**Computed values of formation energy, volume per atom, density and Young's modulus for crystals that contain chromium**

Calculations with PET-OMat-S in UPET 0.3.1 gave the formation energy, volume per atom, density and Young's modulus of 12 crystals that contain chromium, which are collected in this table.

| crystal | structure | formation energy (eV/atom) | volume per atom (Å³) | density (g/cm³) | Young's modulus (GPa) |
|---|---|---|---|---|---|
| VCrB2 | C2/m | −0.69 | 8.698 | 5.9 | 517.20 |
| Cr6C5 | C2/m | −0.05 | 9.280 | 6.1 | 345.42 |
| Ti3CrCN3 | Pm | −1.02 | 9.422 | 5.5 | 415.78 |
| NbCrN2 | Fd-3m | −0.69 | 9.875 | 7.3 | 294.39 |
| Ti2Nb3CrN6 | Cm | −1.13 | 10.247 | 6.9 | 286.71 |
| ZrHfCrN3 | I4mm | −1.34 | 11.121 | 9.1 | 324.82 |
| Nb2CrMoN2 | P4mm | −0.70 | 12.005 | 8.3 | 349.64 |
| VCrSi2 | P2_1 | −0.36 | 12.723 | 5.2 | 244.19 |
| TiNb5CrWC4 | Pm | −0.41 | 13.360 | 8.2 | 267.92 |
| Nb5CrGa2 | P-4m2 | −0.10 | 16.683 | 8.2 | 126.36 |
| Cr2CdSe4 | spinel | −0.57 | 22.903 | 5.5 | 63.75 |
| V3CrTe6 | R-3 | −0.30 | 24.947 | 6.5 | 47.81 |

- The highest Young's modulus in the table, 517.20 GPa, was found for VCrB2. The lowest, 47.81 GPa, was found for V3CrTe6.
- In most cases, a higher Young's modulus went with a smaller volume per atom.
- One counterexample was Nb2CrMoN2, whose Young's modulus of 349.64 GPa was higher than that of NbCrN2, at 294.39 GPa. Its volume per atom, 12.005 Å³, was nevertheless larger than the 9.875 Å³ found for NbCrN2.